Calculations with vdW-DF-C09 in SIESTA 5.4.2 give the density of states near the Fermi level and work function of the 11 single layers listed here. The crystal structures had been relaxed with PBE+D3(BJ) before these calculations.

| crystal | DOS within 0.2 eV of the Fermi level (states/eV per atom) | work function (eV) |
|---|---|---|
| NbSe2 | 0.908 | 5.71 |
| NbS2 | 0.866 | 6.15 |
| TiBrO | 0.518 | 4.67 |
| NbMoS4 | 0.504 | 6.15 |
| TiTe2 | 0.479 | 4.91 |
| NbWMoS6 | 0.364 | 6.00 |
| Nb2CS2 | 0.287 | 5.53 |
| HfTe2 | 0.278 | 4.84 |
| Hf2TiTe3Se3 | 0.253 | 4.98 |
| ScNbSe2S2 | 0.171 | 5.82 |
| Ta2PdSe4S2 | 0.155 | 5.44 |

The density of states near the Fermi level ranges from 0.155 states/eV per atom for Ta2PdSe4S2 to 0.908 states/eV per atom for NbSe2. In this table, the work function and the density of states near the Fermi level show no clear relation to each other.